This table brings together 10 point defects in crystals that contain yttrium and reports their defect formation energy, maximum shift of a host atom and outward shift of the neighbours, which we compute with MACE-MPA-0+D3(BJ) in MACE 0.3.16.

| crystal | crystal structure | defect | defect formation energy (eV) | max. shift of a host atom (Å) | mean outward shift of neighbours (Å) |
|---|---|---|---|---|---|
| YNbO4 | C2/c | Y vacancy, cell of 23 atoms | 14.724 | 0.40 | 0.180 |
| LaYO3 | P3m1 | O vacancy (3-fold site), cell of 29 atoms | 5.944 | 0.31 | 0.094 |
| Y2GaInN4 | R-3m | In-on-Ga antisite, cell of 32 atoms | 0.378 | 0.07 | 0.067 |
| YPtBi | half-Heusler | Bi vacancy, cell of 23 atoms | 3.437 | 0.07 | 0.049 |
| YN | P6_3/mmc | N vacancy, cell of 47 atoms | 3.490 | 0.12 | 0.121 |
| YSc2N3 | Pmmm | Sc-on-Y antisite, cell of 24 atoms | −0.721 | 0.07 | −0.064 |
| Y2Hf2O7 | C2/m | O vacancy (2-fold site), cell of 32 atoms | 6.119 | 0.09 | 0.060 |
| CsYCdSe3 | Cmcm | Se vacancy (4-fold site), cell of 35 atoms | 2.731 | 0.65 | −0.253 |
| YScAlN3 | P3m1 | Y-on-Sc antisite, cell of 24 atoms | 0.954 | 0.08 | 0.062 |
| Y2TaNbO8 | C2 | Y vacancy (site 1 of 2), cell of 23 atoms | 13.152 | 0.79 | 0.224 |

As a rule, the crystals with the higher defect formation energy also show the larger maximum shift of a host atom. Compare the O vacancy in Y2Hf2O7 with the Se vacancy in CsYCdSe3: the defect formation energy of the O vacancy in Y2Hf2O7, 6.119 eV, exceeds that of the Se vacancy in CsYCdSe3, 2.731 eV, yet the maximum shift of a host atom of the O vacancy in Y2Hf2O7, 0.09 Å, is smaller than the 0.65 Å of the Se vacancy in CsYCdSe3. All defects here are neutral. Their energies assume that atoms are exchanged with the pure elements.